Runs in SevenNet with SevenNet-l3i5 gave the Poisson's ratio, maximum zone-centre phonon frequency without LO shift and volume per atom of the 13 crystals of space group R3 that contain oxygen listed in the table.

| crystal | Poisson's ratio | max. phonon at Γ, no LO shift (cm⁻¹) | volume per atom (Å³) |
|---|---|---|---|
| MgZn3Cd2O6 | 0.3717 | 543 | 13.8 |
| ZnCdSn2O6 | 0.3698 | 581 | 12.7 |
| MgCdSn2O6 | 0.3173 | 596 | 12.6 |
| LuGaIn2O6 | 0.3257 | 600 | 12.5 |
| Li2NbBiO6 | 0.3712 | 687 | 12.4 |
| LiTa2AuO6 | 0.3072 | 847 | 12.0 |
| NaNb2CuO6 | 0.3772 | 827 | 12.0 |
| LiTa2AgO6 | 0.2775 | 886 | 11.9 |
| LuSc2AlO6 | 0.2955 | 646 | 11.4 |
| Sc2AlGaO6 | 0.3028 | 654 | 10.7 |
| LuAl2GaO6 | 0.2966 | 680 | 10.2 |
| Al2CdGeO6 | 0.2979 | 704 | 10.0 |
| Sc3Al4GaO12 | 0.2835 | 720 | 9.9 |

At the top of the range for volume per atom stood MgZn3Cd2O6 with 13.8 Å³, and at the bottom stood Sc3Al4GaO12 with 9.9 Å³. Crystals with a larger volume per atom mostly had a higher Poisson's ratio as well. Against this tendency, the Poisson's ratio of LiTa2AgO6 (0.2775) was lower than that of Al2CdGeO6 (0.2979), even though LiTa2AgO6 had the larger volume per atom (11.9 Å³ against 10.0 Å³). The comparison of MgCdSn2O6 with NaNb2CuO6 likewise gave an exception. With 12.6 Å³, MgCdSn2O6 had the larger volume per atom (12.0 Å³ for NaNb2CuO6), but its Poisson's ratio (0.3173) was lower than that of NaNb2CuO6 (0.3772). Mean volume per atom: 10.4 Å³ for the 5 crystals that contain aluminium, 12.5 Å³ for the others. NaNb2CuO6 and LiTa2AgO6 had nearly the same volume per atom (12.0 Å³ and 11.9 Å³) but clearly different values of Poisson's ratio (0.3772 and 0.2775).